# A comparison of formation energy, volume per atom and maximum atomic spin moment across crystals that contain lutetium

For 20 crystals that contain lutetium, the formation energy, volume per atom and maximum atomic spin moment were calculated with PBE using VASP, and the results are gathered in the following table. Whereas the other quantities were calculated, the mean atomic mass is obtained directly from the formula of each crystal.

```
crystal       structure  formation energy (eV/atom)  mean atomic mass (u)  volume per atom (Å³)  max. spin moment of an atom (μB)
Lu2Mn2SiGe3        Immm                      -0.382                    88                 17.81                               2.2
Lu2Co12As7          P-6                      -0.452                    75                 13.26                               0.9
Lu2NiRh2Ge5        Ibam                      -0.662                    98                 17.33                               0.0
LuAl9Ni3            R32                      -0.511                    46                 15.97                               0.0
Lu3Ni7B2       P6_3/mmc                      -0.564                    80                 12.80                               0.0
Lu3Fe4Sn4          Immm                      -0.238                   111                 20.06                               2.3
Lu2Cr4Si3P2        Ibam                      -0.488                    64                 14.09                               0.8
Lu2AlCo2           Fdd2                      -0.398                    99                 17.68                               0.0
Lu5Cd4Ni2          Pbam                      -0.401                   131                 21.92                               0.0
LuCr2Fe2Ge2        Pnnm                      -0.246                    77                 14.26                               1.0
LuCr4Si2           Pnnm                      -0.338                    63                 14.12                               0.0
LuNi2C           P6_222                      -0.348                    76                 12.57                               0.0
LuNiP2             Cmmm                      -0.823                    74                 15.16                               0.0
Lu2CoGe4           Cmcm                      -0.546                   100                 18.75                               0.0
LuFeBi2O6            R3                      -1.795                    74                 14.18                               4.0
Lu3Ga4Cd2Ni2       Pmmn                      -0.356                   104                 18.85                               0.0
LuMg2Co9       P6_3/mmc                      -0.084                    63                 13.33                               1.5
LuFe2SiC           Cmcm                      -0.550                    65                 12.71                               0.0
Lu3GaFe6Ni2    P6_3/mmc                      -0.235                    87                 14.74                               2.1
Lu4Cr3Ga16       P4/mmm                      -0.314                    86                 18.17                               2.7
```

There is a general tendency for the volume per atom to increase along with the mean atomic mass: a higher mean atomic mass usually goes together with a larger volume per atom. An exception can be seen in Lu3Ni7B2 compared with LuAl9Ni3, since Lu3Ni7B2 has a higher mean atomic mass (80 u as opposed to 46 u) but a smaller volume per atom (12.80 Å³ as opposed to 15.97 Å³). Of all the crystals listed, Lu5Cd4Ni2 shows the largest volume per atom (21.92 Å³), while the smallest volume per atom belongs to LuNi2C (12.57 Å³).